Here we have calculated the transverse speed of sound, Young's modulus and volume per atom for 16 crystals that contain silver, using PBEsol as the method and the unnamed code as the program, and collected the results in a table. Keep in mind that this kind of calculation does not show whether all of these crystals can be made. Some of them are known only from theory.

| crystal | transverse speed of sound (km/s) | Young's modulus (GPa) | volume per atom (Å³) |
|---|---|---|---|
| AgIrW2 (Pmm2) | 2.685 | 344.16 | 15.154 |
| AgPtMo2 (Pmm2) | 2.728 | 265.52 | 15.240 |
| YAgSi (P-62m) | 3.087 | 153.43 | 19.290 |
| NiCu2Ag (I4/mmm) | 2.309 | 142.41 | 12.386 |
| CuAg2Rh (P4/mmm) | 2.165 | 138.88 | 14.523 |
| TiAg3 (P6_3/mmc) | 2.001 | 100.92 | 16.650 |
| Cu2AgSn (Amm2) | 1.953 | 98.71 | 15.405 |
| AlAg (R-3m) | 1.966 | 73.82 | 16.204 |
| Ag4TeSe5 (I4/m) | 1.818 | 68.18 | 20.873 |
| CuAg5Sn6 (R-3) | 1.723 | 67.10 | 21.809 |
| Cd2Ag3BiO6 (C2/m) | 1.683 | 60.29 | 15.533 |
| GaCd2AgSe4 (I-42m) | 1.725 | 46.18 | 26.174 |
| CdAg2SnTe3S (Cc) | 1.519 | 37.21 | 30.230 |
| Ag2HgSnTe3S (Cc) | 1.442 | 36.93 | 30.360 |
| Ni2AgGe (Heusler) | 0.974 | 27.17 | 12.722 |
| In5Ag2 (C2/m) | 0.771 | 14.64 | 22.178 |

There is a clear trend between the Young's modulus and the transverse speed of sound. On the whole, the crystals with a higher Young's modulus also show a higher transverse speed of sound. An exception can be found in AgIrW2 and YAgSi. With 344.16 GPa, AgIrW2 has a higher Young's modulus than YAgSi with 153.43 GPa, yet its transverse speed of sound (2.685 km/s) is lower than the transverse speed of sound of YAgSi (3.087 km/s). Reading down the column, we find that the Young's modulus is highest for AgIrW2, at 344.16 GPa, and lowest for In5Ag2, at 14.64 GPa.